**Formation energies computed for a set of crystals that contain carbon**

The table lists the formation energies of 9 crystals that contain carbon, calculated with PBEsol in VASP 6.6.1. The mean atomic mass follows from the chemical formula alone.

```
crystal     structure  mean atomic mass (u)  formation energy (eV/atom)
Ti2VCN2          Immm                    31                     −1.4171
ZrHf2BCN           Pc                    81                     −1.2064
NbMo3C2N2        Pmm2                    54                     −0.6304
Lu6ZnPbC2      P4/mmm                   135                     −0.5213
CsBC7            Amm2                    25                     −0.1313
Si5C             Imm2                    25                      0.1180
FeRuCS         Pmn2_1                    50                      0.1998
Si5Ge2PbC4       P3m1                    45                      0.4192
NbSiSnC          Pmm2                    63                      0.4735
```

The mean atomic mass and the formation energy appear unrelated across these crystals.